Here we compare 15 crystals of space group I4/mmm that contain aluminium by their formation energy and mean nearest-neighbour distance. The values are not measured but calculated, with PET-MAD-S 1.6 in UPET 0.3.1. The mean atomic mass is not a result of the calculations. It follows directly from the chemical formula.

| crystal | formation energy (eV/atom) | mean nearest-neighbour distance (Å) | mean atomic mass (u) |
|---|---|---|---|
| Y2AlIn5 | -0.4981 | 3.21 | 97.36 |
| Y2Al5In | -0.4282 | 3.04 | 53.44 |
| AlAg8 | -0.0007 | 2.86 | 98.88 |
| Li3Al | -0.0806 | 2.85 | 11.95 |
| ZrAl3 | -0.5139 | 2.84 | 43.04 |
| SrAl4 | -0.2607 | 2.80 | 39.11 |
| HfAl3 | -0.4180 | 2.78 | 64.86 |
| Ti4AlSi3 | -0.5321 | 2.74 | 37.84 |
| NbAl3 | -0.4723 | 2.71 | 43.46 |
| Al2Mo | -0.1723 | 2.68 | 49.97 |
| TiAl4Cu | 0.0194 | 2.62 | 36.56 |
| Al2Cu | -0.1176 | 2.60 | 39.17 |
| LuAl8Cu4 | -0.3265 | 2.60 | 49.62 |
| Al2Ru | -0.7473 | 2.58 | 51.68 |
| Al3Os2 | -0.5601 | 2.56 | 92.28 |

No crystal in the table exceeds Y2AlIn5 in mean nearest-neighbour distance, which reaches 3.21 Å there, and none falls below Al3Os2, at 2.56 Å. The formation energy and the mean nearest-neighbour distance of these crystals do not appear to be related in any clear way.